What follows is a table of formation energy, density and mean nearest-neighbour distance for 15 crystals of three elements, computed with PET-OMAD-S in UPET. Mean atomic mass in the table comes from the formula, not from the calculations.

| crystal | structure | mean atomic mass (u) | formation energy (eV/atom) | density (g/cm³) | mean nearest-neighbour distance (Å) |
|---|---|---|---|---|---|
| GeSnPb2 | P3m1 | 151 | 0.2132 | 7.2 | 2.75 |
| La4Sb3As | Pm-3m | 124 | -1.1151 | 6.3 | 3.21 |
| VW3Si4 | Pmm2 | 89 | -0.1884 | 10.4 | 2.50 |
| ZrAlPd2 | Heusler | 83 | -0.8239 | 8.5 | 2.76 |
| Lu2Mg3Sc | P-3m1 | 78 | -0.0094 | 5.4 | 3.13 |
| MgIn2S4 | spinel | 55 | -0.8535 | 4.1 | 2.51 |
| ZrNb5N6 | Cmmm | 53 | -1.3137 | 8.3 | 2.17 |
| ZrTiSi2 | Pmc2_1 | 49 | -0.9080 | 5.1 | 2.53 |
| Nb3V2N5 | Amm2 | 45 | -1.3179 | 7.6 | 2.13 |
| Al3AsP2 | P3m1 | 36 | -0.5170 | 2.8 | 2.38 |
| CaMg14W | P-6m2 | 35 | 0.1715 | 2.7 | 3.00 |
| Ti2PN | R-3m | 35 | -1.4772 | 4.9 | 2.21 |
| Si3GeC2 | Cmc2_1 | 30 | 0.0890 | 3.8 | 1.97 |
| ZrSi7C8 | P3m1 | 24 | -0.1639 | 3.6 | 1.91 |
| Al2B3N5 | R3m | 16 | -1.0929 | 3.4 | 1.62 |

There is a tendency for mean atomic mass and mean nearest-neighbour distance to rise together: where the mean atomic mass is higher, the mean nearest-neighbour distance is usually larger too. An exception shows up with VW3Si4, whose mean atomic mass of 89 u is higher than that of CaMg14W (35 u). Its mean nearest-neighbour distance, 2.50 Å, is nonetheless smaller than the 3.00 Å of CaMg14W. Of all entries, La4Sb3As shows the largest mean nearest-neighbour distance, 3.21 Å, and Al2B3N5 the smallest, 1.62 Å.